**Band gaps of crystals that contain selenium**

We used VASP with r2SCAN+D3(BJ) to calculate the band gaps of 12 crystals that contain selenium. The table shows the values. All structures were first relaxed with PBE+D3(BJ). Mean atomic masses are taken from the formulas, not from the calculations.

| crystal | structure | band gap (eV) | mean atomic mass (u) |
|---|---|---|---|
| La2SeS2 | P-3m1 | 1.980 | 84 |
| Li2Ag4Se3 | P-3m1 | 0.000 | 76 |
| Al2AsPSe4S4 | P-4 | 1.542 | 50 |
| Al4TeSe2S | P3m1 | 0.882 | 53 |
| Ga3In3Se4S2 | Cm | 0.960 | 78 |
| SnSe2 | P6_3mc | 0.423 | 92 |
| Ga2TeSe2 | R3m | 0.000 | 85 |
| GeSn2Se4S2 | Cm | 0.468 | 77 |
| GeSnSe3S | Cm | 0.384 | 77 |
| SeS3 | P3_121 | 1.246 | 44 |
| Bi3SbTe3Se3 | Cm | 0.494 | 137 |
| AlGa2In9Se12 | P31m | 0.892 | 89 |

The mean atomic mass of La2SeS2 (84 u) is close to that of Ga2TeSe2 (85 u). The band gap, however, is 1.980 eV for La2SeS2 and 0.000 eV for Ga2TeSe2. The mean atomic mass and the band gap show no clear relation in this table. Crystals that contain sulfur (7 of them) have a mean band gap of 1.066 eV, compared with 0.362 eV for the others.